Ran 9 point defects in crystals that contain selenium in VASP with rev-vdW-DF2. The table lists the resulting distance to the site's neighbours and change in volume per atom.

```
crystal      crystal structure                                             defect  mean distance to neighbours (Å)  change in volume (%)
ZrSe2                CdI2 type                                           11.1% Ga                           2.6536                 -1.42
NbMoTeSe3                 P3m1                         Cl-doped, cell of 24 atoms                           2.5166                 -1.13
W2TeSe3                   P3m1                                           8.33% Cl                           2.5072                 -1.10
GeSb2Te2Se2                R3m                         Al-doped, cell of 28 atoms                           2.8538                 -0.78
GeSnSe2                 Pmc2_1  12.5% Sb, −0.5% biaxial strain in the (001) plane                           2.7366                 -0.22
W4Se5S3                   P3m1                                           11.1% As                           2.5469                  0.26
SnSeS                   P6_3mc                                             25% Cl                           2.8366                  0.59
Bi3TeSe2                  P3m1                                             25% Cl                           2.9682                  1.38
GeSb2Se4                   R3m                         Br-doped, cell of 28 atoms                           2.8563                  1.84
```

The distance to the site's neighbours of Bi3TeSe2 with 25% Cl is the largest here, 2.9682 Å. That of W2TeSe3 with 8.33% Cl is the smallest, 2.5072 Å. Crystals with a larger distance to the site's neighbours mostly have a larger change in volume per atom too. Not without exceptions. Not all pairs follow. For ZrSe2 with 11.1% Ga, distance to the site's neighbours is 2.6536 Å and change in volume per atom is -1.42 %. For W2TeSe3 with 8.33% Cl, distance to the site's neighbours is 2.5072 Å and change in volume per atom is -1.10 %. So the larger distance to the site's neighbours comes with the smaller change in volume per atom here. Similar distance to the site's neighbours, different change in volume per atom: Al-doped GeSb2Te2Se2 (2.8538 Å, -0.78 %) and Br-doped GeSb2Se4 (2.8563 Å, 1.84 %).